### Table of work function, surface energy and band gap for films that contain gallium

For 12 films that contain gallium, the work function, surface energy and band gap were calculated with PBEsol using VASP, and the results are collected in the following table.

```
crystal           crystal structure    film  work function (eV)  surface energy (J/m²)  band gap (eV)
ScGaInN3(11-20)                P3m1   4.8 Å                 4.6                  2.208            0.0
Ga3Os(001)                 P4_2/mnm  10.1 Å                 4.6                  2.097            0.0
TiGaNiRu(110)                  P4mm   4.3 Å                 4.6                  1.844            0.0
MnGa(110)                    P4/mmm   3.8 Å                 4.5                  1.730            0.0
GaNi2As(010)                 Pmc2_1   5.7 Å                 4.7                  1.568            0.0
GaN(11-20)                     R-3m   4.7 Å                 4.3                  1.457            0.0
Ga4Ni3(001)                    C2/m   4.6 Å                 4.5                  1.330            0.0
GaAu(001)                      Pnma   9.5 Å                 4.3                  1.079            0.0
YGa3(0001)                 P6_3/mmc   4.5 Å                 3.8                  1.038            0.0
Ga4In2Au3(10-10)              P-3m1   7.7 Å                 4.2                  0.890            0.0
Al2Ga(100)                     C2/m  21.0 Å                 4.1                  0.771            0.0
AlGa(10-10)                    R-3m  10.0 Å                 4.2                  0.734            0.0
```

The surface energy and the work function tend to rise together: most crystals with a higher surface energy also have a larger work function. A case that does not fit is that of YGa3(0001) and AlGa(10-10). The surface energy is 1.038 J/m² for YGa3(0001) and 0.734 J/m² for AlGa(10-10), and the work function is 3.8 eV and 4.2 eV, so the crystal with the higher surface energy here has the smaller work function. Likewise, ScGaInN3(11-20) has a higher surface energy than GaNi2As(010) (2.208 J/m² and 1.568 J/m², respectively), and yet its work function is smaller, with 4.6 eV compared with 4.7 eV.